Calculations with PW91 in GPAW yield the minimum direct gaps of the 13 crystals that contain germanium in the table. Before these calculations, the structures were relaxed with PBEsol. The mean atomic mass is not a result of the calculations but follows from the formula.

```
crystal     structure  mean atomic mass (u)  minimum direct gap (eV)
GeC2O6           C222                 21.41                      4.3
Si5GeN8            Pm                 23.22                      4.3
Si2GeO6          C222                 24.98                      4.8
Ti3GeO8            C2                 28.69                      3.5
ZnSi2GeO6          R3                 29.02                      3.4
Si2GeSnO8          C2                 31.29                      3.5
MgZnGeSnO6         R3                 37.70                      2.5
GeSnO4         Pmn2_1                 42.56                      0.8
HfGe2SnO8         I-4                 47.54                      2.5
Hf2SiGeO8        P3m1                 48.81                      3.7
MgHgGeSnO6         R3                 51.22                      1.4
Si3Ge2Sn         Imm2                 58.04                      0.3
Ge2Se3S            C2                 69.04                      1.7
```

A larger minimum direct gap mostly goes with a lower mean atomic mass. A counterexample is Hf2SiGeO8, whose minimum direct gap of 3.7 eV is larger than the 3.4 eV of ZnSi2GeO6, while its mean atomic mass, 48.81 u, is higher than the 29.02 u found for ZnSi2GeO6.

A further exception is Ge2Se3S. Its minimum direct gap of 1.7 eV is larger than that of GeSnO4 (0.8 eV), yet its mean atomic mass of 69.04 u is higher than the 42.56 u of GeSnO4. The mean minimum direct gap is 1.8 eV for the 6 crystals that contain tin and 3.7 eV for all others.